# Zirconium vacancies: calculated outward shift of the neighbours, density of states near the Fermi level, defect formation energy and maximum shift of a host atom

Below are 13 zirconium vacancies with their outward shift of the neighbours, density of states near the Fermi level, defect formation energy and maximum shift of a host atom, as calculated using VASP with r2SCAN.

\begin{tabular}{lrrrrrr}
\hline
crystal & crystal structure & defect & mean outward shift of neighbours (Å) & DOS within 0.4 eV of the Fermi level (states/eV per atom) & defect formation energy (eV) & max. shift of a host atom (Å) \\
\hline
Sc3ZrN4 & Pm-3m & Zr vacancy, cell of 31 atoms & 0.13 & 0.019 & 5.424 & 0.1 \\
Zr3Hf2CN4 & R3m & Zr vacancy (site 1 of 3), cell of 29 atoms & 0.11 & 0.248 & 5.198 & 0.1 \\
Zr4HfN5 & I4/m & Zr vacancy, cell of 29 atoms & 0.09 & 0.250 & 2.188 & 0.1 \\
ZrTiN2 & P-6m2 & Zr vacancy, cell of 35 atoms & 0.08 & 0.301 & 3.575 & 0.1 \\
Zr3Ta3Al2C4 & P-3m1 & Zr vacancy (6-fold site), cell of 35 atoms & 0.07 & 0.319 & 5.935 & 0.1 \\
ZrHfTiN3 & P3m1 & Zr vacancy, cell of 23 atoms & 0.06 & 0.306 & 2.347 & 0.1 \\
ZrW2 & cubic Laves & Zr vacancy, cell of 23 atoms & -0.01 & 0.721 & 6.269 & 0.0 \\
Zr3Ti2Si3 & P6\_3/mcm & Zr vacancy, cell of 31 atoms & -0.01 & 0.587 & 4.057 & 0.1 \\
ZrTi3N4 & Pm-3m & Zr vacancy, cell of 31 atoms & -0.02 & 0.400 & 3.528 & 0.1 \\
ZrZn2 & cubic Laves & Zr vacancy, cell of 23 atoms & -0.02 & 0.737 & 1.569 & 0.2 \\
Zr4HfTiSi4 & P4/m & Zr vacancy, cell of 29 atoms & -0.02 & 0.733 & 4.290 & 0.1 \\
ZrZn & CsCl type & Zr vacancy, cell of 31 atoms & -0.08 & 0.573 & 2.403 & 0.1 \\
ZrTiWSi6 & P2 & Zr vacancy, cell of 35 atoms & -0.11 & 0.318 & 3.917 & 0.2 \\
\hline
\end{tabular}

Of all entries, the Zr vacancy in Sc3ZrN4 has the largest outward shift of the neighbours at 0.13 Å, while the Zr vacancy in ZrTiWSi6 has the smallest at -0.11 Å. Where density of states near the Fermi level is higher, outward shift of the neighbours is usually smaller. Against the tendency, the Zr vacancy in ZrW2 shows a higher density of states near the Fermi level than the Zr vacancy in ZrTiWSi6 (0.721 states/eV per atom vs. 0.318 states/eV per atom), while its outward shift of the neighbours is larger (-0.01 Å vs. -0.11 Å). Similar density of states near the Fermi level does not guarantee similar outward shift of the neighbours: the Zr vacancy in Zr3Ta3Al2C4 (0.319 states/eV per atom, 0.07 Å) and the Zr vacancy in ZrTiWSi6 (0.318 states/eV per atom, -0.11 Å) are a case in point. Of the crystals in the table, 6 contain nitrogen. Their mean outward shift of the neighbours is 0.07 Å, compared with -0.03 Å for the remainder.